Table of phonon-limited resistivity at 300 K and Debye temperature for crystals that contain nickel

In the unnamed code, we ran PBEsol calculations on 19 crystals that contain nickel. The table holds the resulting phonon-limited resistivity at 300 K and Debye temperature.

| crystal | resistivity from phonons at 300 K (μΩ cm) | elastic Debye temperature (K) |
|---|---|---|
| In2Ni3Ag (P-6m2) | 13.4 | 307.86 |
| NiW3 (Cu3Au type) | 14.0 | 314.09 |
| NiCu2Ag (I4/mmm) | 2.6 | 334.36 |
| Ti2NiW (P4/mmm) | 24.5 | 348.50 |
| InNi3 (I4/mmm) | 9.1 | 351.62 |
| Al3NiPtIr (P4mm) | 14.0 | 368.47 |
| TaNiGe (P6_3mc) | 43.8 | 379.11 |
| NiW (P4/mmm) | 14.2 | 379.83 |
| InNi6Sn (P-6m2) | 16.5 | 388.50 |
| Al4Ni3Ag (Cmmm) | 9.3 | 432.91 |
| Ni6Cu2C (Fm-3m) | 6.9 | 450.76 |
| GaNi5As (P4/mmm) | 13.0 | 455.54 |
| TaAl3Ni2 (P4/mmm) | 14.1 | 466.39 |
| AlNiRh (P3m1) | 9.8 | 472.95 |
| Al5Ni (C2/m) | 8.2 | 478.84 |
| NbNi2Rh (P4/mmm) | 10.1 | 490.24 |
| Al4CoNi2Cu (Pmmm) | 10.5 | 510.86 |
| Al3Ni2Ru (P4/mmm) | 9.5 | 554.40 |
| Nb2Al3Ni (P6_3/mmc) | 19.2 | 577.78 |

For these crystals, knowing the Debye temperature tells you little about the phonon-limited resistivity at 300 K. Averaged over the 3 crystals that contain copper, the phonon-limited resistivity at 300 K comes to 6.7 μΩ cm. The other crystals average 15.2 μΩ cm.